Results for point defects in crystals that contain hafnium: maximum shift of a host atom and outward shift of the neighbours

Calculations with PET-OMat-S in UPET provide the maximum shift of a host atom and outward shift of the neighbours of 13 point defects in crystals that contain hafnium, which are set out in the table below.

| crystal | crystal structure | defect | max. shift of a host atom (Å) | mean outward shift of neighbours (Å) |
|---|---|---|---|---|
| Hf2Ta3Nb3C8 | Cm | Hf-on-Nb antisite (site 1 of 3), cell of 32 atoms | 0.024 | 0.01 |
| Hf2TiCN2 | P3m1 | N vacancy (site 4 of 4), cell of 35 atoms | 0.047 | 0.04 |
| ZrHf2W3N6 | P-6 | W-on-Hf antisite (site 2 of 2), cell of 36 atoms | 0.064 | -0.05 |
| HfTi4C2N3 | Cm | Ti vacancy (site 1 of 4), cell of 29 atoms | 0.106 | 0.09 |
| HfAgGe | I4/mmm | Ag-on-Ge antisite, cell of 30 atoms | 0.114 | 0.07 |
| ZrHfNb2O8 | I-42m | Hf-on-Nb antisite, cell of 24 atoms | 0.116 | -0.02 |
| Hf5CN4 | I4/m | Hf vacancy (next to 2 C and 4 N), cell of 29 atoms | 0.117 | 0.09 |
| HfCoNiSi2 | I-4m2 | Co vacancy, cell of 24 atoms | 0.183 | -0.18 |
| HfPdBi | I4mm | Bi-on-Pd antisite, cell of 27 atoms | 0.279 | 0.17 |
| ZrHfTaSe6 | – | Se vacancy (next to 2 Hf and 1 Ta), sheet, cell of 26 atoms | 0.336 | 0.30 |
| HfTiSi3Ge | Cm | Ge vacancy (next to 4 Hf, 2 Si and 2 Ti), cell of 23 atoms | 0.387 | -0.10 |
| SrSc2HfGe2 | I4mm | Ge vacancy (9-fold site), cell of 29 atoms | 0.459 | 0.05 |
| HfTiPb2O6 | Pmm2 | Ti-on-Pb antisite, cell of 30 atoms | 0.722 | -0.12 |

The largest outward shift of the neighbours in the table is found for the Se vacancy in ZrHfTaSe6, namely 0.30 Å, and the smallest for the Co vacancy in HfCoNiSi2, namely -0.18 Å. No clear relation between the outward shift of the neighbours and the maximum shift of a host atom emerges from these results.